## Work function, surface energy and density of states near the Fermi level of films with (001) faces

Using PBE in GPAW 26.7.0, we computed the work function, surface energy and density of states near the Fermi level of 16 films with (001) faces. The table summarizes what came out.

```
crystal,crystal structure,film,work function (eV),surface energy (J/m²),DOS within 0.2 eV of the Fermi level (states/eV per atom)
WMo(001),P2_1/m,20.7 Å,4.15,2.987,0.63
RhRu(001),C2/m,9.2 Å,4.64,2.542,1.58
Ni3Pd2(001),C2/m,16.4 Å,4.84,1.812,1.57
Ti2Ag(001),I4/mmm,18.1 Å,3.90,2.748,1.33
NiGe(001),Pnma,8.8 Å,4.49,1.384,0.51
Cs2AgF4(001),I4/mmm,14.8 Å,4.18,0.074,0.46
Zr2Si3Ge(001),C2/m,7.4 Å,4.23,1.319,0.37
Hf2Au(001),I4/mmm,11.7 Å,4.02,2.751,1.49
BaNi2As2(001),C2/m,3.9 Å,4.32,0.594,0.49
Ge(001),Pm-3m,16.3 Å,4.21,0.370,0.47
TaNbW2(001),C2/c,6.9 Å,4.68,2.845,1.00
Ta(001),bcc,16.6 Å,3.82,2.498,1.14
Fe2CoRh(001),Cmcm,4.1 Å,4.68,1.973,0.69
Ta2NbC3(001),Immm,9.5 Å,4.02,3.316,0.41
Te(001),Pm-3m,9.6 Å,4.44,0.145,0.69
TiSi2(001),Fddd,4.3 Å,3.94,1.798,0.78
```

The work function spans a range from 3.82 eV for Ta(001) up to 4.84 eV for Ni3Pd2(001). No clear trend links surface energy to work function in this set of crystals. Averaged over the 3 crystals that contain nickel, the work function is 4.55 eV, compared with 4.22 eV for the remaining crystals.